**Crystals of three elements: net spin moments per atom**

This table lists the net spin moments per atom of 14 crystals of three elements, calculated with PW91 in SIESTA. Before the present calculations, each structure was relaxed with PBEsol. Mean atomic masses are included for reference. They follow from the formula of each crystal.

| crystal | structure | net moment per atom (μB) | mean atomic mass (u) |
|---|---|---|---|
| FeNiSn2 | P6/mmm | 0.49 | 88 |
| VMnNi6 | Pmm2 | 0.47 | 57 |
| FeAl2O4 | spinel | 0.00 | 25 |
| MnCoNi6 | P4/mmm | 1.12 | 58 |
| ZnFe2O4 | spinel | 1.34 | 34 |
| TaCrC2 | R-3m | 0.45 | 64 |
| Mn2CoNi | Pmmm | 0.66 | 57 |
| NbVO4 | Cmmm | 0.30 | 35 |
| TiVSi | half-Heusler | 1.17 | 42 |
| NaMnF4 | Cmmm | 0.67 | 26 |
| NbMnC2 | Amm2 | 0.24 | 43 |
| CoNi6Pt | P4/mmm | 0.74 | 76 |
| MgNi2O3 | P-3m1 | 0.67 | 32 |
| NbVO4 | P-42_1m | 0.33 | 35 |

- Within the table, the net spin moment per atom is largest for ZnFe2O4, at 1.34 μB, and smallest for FeAl2O4, at 0.00 μB.
- No systematic connection between the net spin moment per atom and the mean atomic mass is apparent in these data.
- Averaged over the 3 crystals that contain niobium, the net spin moment per atom is 0.29 μB, while the remaining crystals average 0.71 μB.